**On the effective electron mass, density and volume per atom of crystals of three elements**

The following table gives calculated values of the effective electron mass, density and volume per atom for 6 crystals of three elements. All calculations were carried out with PBEsol in GPAW.

```
crystal  structure  electron mass (mₑ)  density (g/cm³)  volume per atom (Å³)
CaAl2S4     spinel               0.513             2.54                  20.8
AlCuS2        R-3m               0.377             3.50                  18.3
LaYCl6         P-6               2.516             3.77                  24.3
Hf2GeO6       C222               0.627             4.39                  22.1
LaTaO4       P-4m2               0.816             8.62                  12.3
HfGeO4        R-3m               0.371             8.78                   9.9
```

The effective electron mass ranged from 0.371 mₑ for HfGeO4 to 2.516 mₑ for LaYCl6. In most cases, a crystal with a larger volume per atom than another also had a larger effective electron mass. One exception was CaAl2S4: its volume per atom was larger than that of LaTaO4 (20.8 Å³ against 12.3 Å³), yet its effective electron mass, 0.513 mₑ, was smaller than the 0.816 mₑ of LaTaO4.